Films that contain cadmium: electron affinity, band gap and ionisation energy

The following table gives calculated values of electron affinity, band gap and ionisation energy for 10 films that contain cadmium. All values were obtained with HSE06 in VASP 6.6.1. The crystal structures had been relaxed beforehand with r2SCAN.

```
crystal             crystal structure    film  electron affinity (eV)  band gap (eV)  ionisation energy (eV)
CdPbTeSe(11-20)                   R3m   4.3 Å                   3.161           2.40                     5.6
CdSe(10-10)                  wurtzite   3.8 Å                   3.534           2.62                     6.2
Zn2CdHg3Te6(010)                   Cm   6.7 Å                   3.574           2.30                     5.9
BeCdHgSe3(11-20)                 P3m1   4.1 Å                   3.594           2.91                     6.5
CdPb4Te5(110)                    I4/m  14.2 Å                   3.626           1.23                     4.9
Cd2TeS(11-20)                     R3m   8.7 Å                   3.813           2.25                     6.1
CdHgSeS(11-20)                   P3m1   6.4 Å                   3.975           2.35                     6.3
Cd2HgTe2Se(11-20)                P3m1   9.0 Å                   4.040           1.76                     5.8
ZnCd2Hg3Te3S3(010)                 Cm  13.0 Å                   4.473           1.32                     5.8
CdGeAs2(110)                    I-42d   6.4 Å                   4.502           1.05                     5.5
```

The table shows a broad tendency for the ionisation energy to follow the band gap: where the band gap is larger, the ionisation energy is usually higher too. CdPbTeSe(11-20) departs from this trend. Its band gap is larger than that of Cd2TeS(11-20) (2.40 eV against 2.25 eV), yet its ionisation energy is lower (5.6 eV against 6.1 eV). At the extremes of the table are BeCdHgSe3(11-20), whose ionisation energy of 6.5 eV is the highest ionisation energy listed, and CdPb4Te5(110), whose ionisation energy of 4.9 eV is the lowest ionisation energy.